## Maximum atomic spin moment, maximum shift of a host atom and outward shift of the neighbours of point defects in crystals that contain oxygen

Calculations with PBE in the unnamed plane-wave code give the maximum atomic spin moment, maximum shift of a host atom and outward shift of the neighbours of 8 point defects in crystals that contain oxygen, collected in the table below.

| crystal | crystal structure | defect | max. spin moment of an atom (μB) | max. shift of a host atom (Å) | mean outward shift of neighbours (Å) |
|---|---|---|---|---|---|
| TaAlN2O | Cc | N vacancy (next to 1 Al and 2 Ta), cell of 39 atoms | 0.08 | 0.2 | -0.09 |
| CaCrO4 | I4_1/amd | Ca vacancy, cell of 35 atoms | 0.14 | 0.1 | 0.06 |
| AlInCu2O4 | P-3m1 | Cu vacancy, cell of 31 atoms | 0.13 | 0.1 | 0.07 |
| MgZnCdO3 | P3m1 | Cd vacancy, cell of 23 atoms | 0.24 | 0.1 | 0.10 |
| Ca3BAsO3 | P6_3/mmc | Ca vacancy (6-fold site), cell of 47 atoms | 0.26 | 0.2 | 0.13 |
| YNiO3 | Pnma | Y vacancy, cell of 39 atoms | 0.58 | 0.2 | 0.13 |
| HfNiO3 | R-3 | Ni vacancy, cell of 39 atoms | 1.55 | 0.2 | 0.17 |
| LuScTa2O8 | C2 | Ta vacancy (site 1 of 2), cell of 23 atoms | 0.98 | 0.4 | 0.27 |

As a rule, outward shift of the neighbours and maximum atomic spin moment rise together in this table. The Cu vacancy in AlInCu2O4 and the Ca vacancy in CaCrO4 go against this tendency. The Cu vacancy in AlInCu2O4 has the larger outward shift of the neighbours (0.07 Å against 0.06 Å), yet its maximum atomic spin moment is smaller than that of the Ca vacancy in CaCrO4: 0.13 μB compared with 0.14 μB. Looking at maximum atomic spin moment alone, the Ni vacancy in HfNiO3 leads with 1.55 μB, and the N vacancy in TaAlN2O trails with 0.08 μB.